**Calculated minimum direct gaps of crystals of space group Cm**

This table collects 15 crystals of space group Cm together with their minimum direct gaps. The values come from calculations with revPBE, run in Quantum ESPRESSO. The crystal structures themselves come from an earlier relaxation with PBE, a separate method. The mean atomic mass is worked out from the formula, not from the calculations.

| crystal | mean atomic mass (u) | minimum direct gap (eV) |
|---|---|---|
| Cd2Pb8Te5S5 | 134.04 | 1.005 |
| Hf2Pt2SeS7 | 87.54 | 0.881 |
| Pt2Sn2SeS7 | 77.58 | 1.173 |
| Ga6As5P | 68.66 | 0.465 |
| Ti2Pt2SeS7 | 65.77 | 0.722 |
| LuGa3O6 | 48.01 | 2.528 |
| La2SiGeO7 | 44.59 | 4.481 |
| Ga3InO6 | 42.00 | 1.485 |
| AlGa7N8 | 39.19 | 2.073 |
| AlGa2InO6 | 37.72 | 2.323 |
| Y2SiGeO7 | 35.50 | 4.606 |
| ScGa3O6 | 35.01 | 2.729 |
| AlGa3O6 | 33.21 | 2.748 |
| Ga2SiGeO7 | 32.01 | 2.641 |
| Si5SnC6 | 27.60 | 1.532 |

Of all the crystals in the table, Y2SiGeO7 has the largest minimum direct gap, 4.606 eV, and Ga6As5P has the smallest, 0.465 eV. The minimum direct gap and the mean atomic mass tend to move in opposite directions: where the minimum direct gap is larger, the mean atomic mass is mostly lower. La2SiGeO7 and Si5SnC6 go against this. With 4.481 eV, La2SiGeO7 has the larger minimum direct gap (for Si5SnC6 it is 1.532 eV), but the mean atomic mass of La2SiGeO7, 44.59 u, is higher than that of Si5SnC6, 27.60 u.